**Calculated values of maximum shift of a host atom, defect formation energy and outward shift of the neighbours across point defects in crystals that contain silver**

Using MACE-MPA-0 as implemented in MACE 0.3.16, we computed the maximum shift of a host atom, defect formation energy and outward shift of the neighbours of 11 point defects in crystals that contain silver. The table below summarizes these values.

```
crystal,crystal structure,defect,max. shift of a host atom (Å),defect formation energy (eV),mean outward shift of neighbours (Å)
YMgAg,P-62m,"Mg-on-Ag antisite, cell of 27 atoms",0.2,0.2,0.090
In2Ag9Au,P4/mmm,"Au-on-In antisite, cell of 24 atoms",0.0,0.0,-0.022
Cu3Ag,Cu3Au type,"Ag-on-Cu antisite, cell of 32 atoms",0.1,0.3,0.054
AgW3,P2/m,"Ag-on-W antisite (site 2 of 2), cell of 24 atoms",0.1,1.8,0.018
MgZnAg6,P4/mmm,"Zn-on-Mg antisite, cell of 32 atoms",0.0,0.5,-0.021
K4AgAuSb2,C2/m,"Sb-on-Au antisite, cell of 32 atoms",0.5,0.9,0.467
InAg3,Cu3Au type,"In vacancy, cell of 31 atoms",0.1,0.7,-0.054
Ga2Ag9Sn,P-3m1,"Sn-on-Ga antisite, cell of 36 atoms",0.1,0.0,0.055
Al3Ag,C2/m,"Al vacancy (next to 3 Ag and 9 Al), cell of 35 atoms",0.1,0.4,-0.046
Ag3IBr2,P-3m1,"I vacancy, cell of 23 atoms",0.5,1.4,0.117
GaAgO2,R-3m,"Ag-on-Ga antisite, cell of 28 atoms",0.2,5.3,0.162
```

Of all the entries, the Sb-on-Au antisite in K4AgAuSb2 reaches the largest outward shift of the neighbours, 0.467 Å, whereas the In vacancy in InAg3 shows the smallest, -0.054 Å. In general, the outward shift of the neighbours is larger where the maximum shift of a host atom is larger, although the trend is not strict. Compare the In vacancy in InAg3 with the Zn-on-Mg antisite in MgZnAg6. The maximum shift of a host atom is larger for the In vacancy in InAg3 (0.1 Å against 0.0 Å), but the outward shift of the neighbours of the In vacancy in InAg3 is smaller (-0.054 Å against -0.021 Å). Energies of the neutral defects are given relative to the pure elements, with which atoms are exchanged.